### Minimum optical phonon frequency and longitudinal speed of sound of crystals of space group R3m

This table covers 6 crystals of space group R3m. The columns give minimum optical phonon frequency and longitudinal speed of sound, calculated with SevenNet-l3i5 using SevenNet 0.13.0.

```
crystal    min. optical phonon at Γ (cm⁻¹)  longitudinal speed of sound (km/s)
Ti2SiN                                 180                                 8.0
ZrTaSiC                                126                                 5.7
TiTaSiC                                159                                 5.5
HfTaSiC                                100                                 5.0
CdCuO2                                  58                                 4.5
Ga4Sb2AsP                               38                                 4.0
```

On the whole, the minimum optical phonon frequency follows the longitudinal speed of sound upward. The tendency does not hold for ZrTaSiC and TiTaSiC. ZrTaSiC has a higher longitudinal speed of sound (5.7 km/s vs. 5.5 km/s). Its minimum optical phonon frequency is nonetheless lower (126 cm⁻¹ vs. 159 cm⁻¹).